We calculated the mean nearest-neighbour distance, density and formation energy of 12 crystals that contain tin with PET-OMAD-S, using UPET 0.3.1, and collected the results in this table. The mean atomic mass isn't a calculated result. It follows directly from the formula.

| crystal | structure | mean nearest-neighbour distance (Å) | density (g/cm³) | mean atomic mass (u) | formation energy (eV/atom) |
|---|---|---|---|---|---|
| Ti3Sn | Cmcm | 2.87 | 6.28 | 65.58 | -0.3473 |
| Cd3SnTe4 | I4/mmm | 3.01 | 7.22 | 120.79 | -0.2811 |
| Ge4SnSe4S | C2/m | 2.74 | 5.74 | 75.72 | -0.2744 |
| CsSn | Cmcm | 3.37 | 4.51 | 125.81 | -0.2531 |
| SnSb | NiAs type | 3.06 | 7.01 | 120.23 | 0.0070 |
| Cu5Sn | R32 | 2.59 | 9.31 | 72.74 | 0.0131 |
| Si2Ge3Sn | Cc | 2.43 | 4.66 | 65.46 | 0.0370 |
| SiSnAs2 | I-42d | 2.49 | 5.15 | 74.16 | 0.1055 |
| GeSn2N4 | Pm | 1.94 | 5.90 | 52.30 | 0.1070 |
| ZnSnSeC | I2_12_12_1 | 2.20 | 5.97 | 68.77 | 0.2722 |
| Si2Sn3Pb3 | P3m1 | 2.75 | 6.53 | 129.24 | 0.2788 |
| Sn3C | Pmn2_1 | 2.21 | 6.38 | 92.04 | 0.5612 |

The largest mean nearest-neighbour distance in the table belongs to CsSn, at 3.37 Å, and the smallest mean nearest-neighbour distance belongs to GeSn2N4, at 1.94 Å. There is a general tendency here: the mean nearest-neighbour distance is mostly larger where the mean atomic mass is higher. Compare Sn3C with Ti3Sn. Although the mean atomic mass of Sn3C is higher (92.04 u against 65.58 u), its mean nearest-neighbour distance is smaller, at 2.21 Å against 2.87 Å.